**Crystals that contain vanadium compared by Young's modulus, elastic constant C12 and mean nearest-neighbour distance**

The table below lists the Young's modulus, elastic constant C12 and mean nearest-neighbour distance of 12 crystals that contain vanadium, all calculated with PET-OMat-S in UPET.

```
crystal    structure  Young's modulus (GPa)  C12 (GPa)  mean nearest-neighbour distance (Å)
HfTiVN3         I4mm                  344.7      206.1                                 2.07
HfV5N6         P-6m2                  398.7      174.1                                 2.08
V3Mo5          Im-3m                  194.6      154.0                                 2.68
TaVMoC2          R3m                  329.1      134.5                                 2.12
Ba2VSbO6      P4/mmm                  222.9       80.2                                 2.19
VMoAs2          P3m1                  238.1       75.9                                 2.52
VGaGe2          P3m1                   34.0       69.4                                 2.52
YV3Mn3Ge6       P6mm                  236.5       61.5                                 2.57
Sc7V           P-6m2                   54.5       52.8                                 3.08
Li2VS2         P-4m2                   40.0       34.8                                 2.42
V2CuAuTe4      P-6m2                   20.9       32.4                                 2.58
V2Se8I          I422                   14.7        8.9                                 2.49
```

No crystal here goes above the Young's modulus of HfV5N6, which is 398.7 GPa, or below that of V2Se8I, which is 14.7 GPa. If you sort the crystals by elastic constant C12, the Young's modulus generally climbs along with it, if not at every single step. V3Mo5 goes against this: its elastic constant C12 is higher than that of VMoAs2 (154.0 GPa against 75.9 GPa), yet its Young's modulus is lower (194.6 GPa against 238.1 GPa).